# Results for crystals of space group P-4m2: shear modulus, elastic constant C33, lattice parameter c and Poisson's ratio

This section turns to 7 crystals of space group P-4m2, whose shear modulus, elastic constant C33, lattice parameter c and Poisson's ratio were computed with CHGNet 0.3.0 as implemented in the chgnet package and are listed in the table that follows.

```json
[
  {"crystal": "GaAlP2", "shear modulus (GPa)": 18, "C33 (GPa)": 85, "c (Å)": 5.505, "Poisson's ratio": 0.389},
  {"crystal": "Zn2SeS", "shear modulus (GPa)": 20, "C33 (GPa)": 62, "c (Å)": 5.575, "Poisson's ratio": 0.282},
  {"crystal": "GaAlAs2", "shear modulus (GPa)": 10, "C33 (GPa)": 59, "c (Å)": 5.725, "Poisson's ratio": 0.406},
  {"crystal": "Mg2SeS", "shear modulus (GPa)": 7, "C33 (GPa)": 55, "c (Å)": 5.828, "Poisson's ratio": 0.439},
  {"crystal": "Cd2SeS", "shear modulus (GPa)": 8, "C33 (GPa)": 55, "c (Å)": 6.031, "Poisson's ratio": 0.424},
  {"crystal": "GaAlSb2", "shear modulus (GPa)": 6, "C33 (GPa)": 45, "c (Å)": 6.191, "Poisson's ratio": 0.436},
  {"crystal": "MgHgSe2", "shear modulus (GPa)": 6, "C33 (GPa)": 49, "c (Å)": 6.255, "Poisson's ratio": 0.432}
]
```

In most cases, a crystal whose lattice parameter c is larger than that of another has the lower elastic constant C33 of the two, though some pairs depart from this pattern. MgHgSe2 runs against this tendency: its lattice parameter c of 6.255 Å is larger than that of GaAlSb2 (6.191 Å), yet its elastic constant C33, 49 GPa, is higher than the 45 GPa found for GaAlSb2.

Within this set, GaAlP2 has the highest elastic constant C33, at 85 GPa, whereas GaAlSb2 has the lowest elastic constant C33, at 45 GPa. The series GaAlP2 85 GPa, GaAlAs2 59 GPa, GaAlSb2 45 GPa replaces one element by its heavier counterparts in the same group, and with each replacement the elastic constant C33 decreases.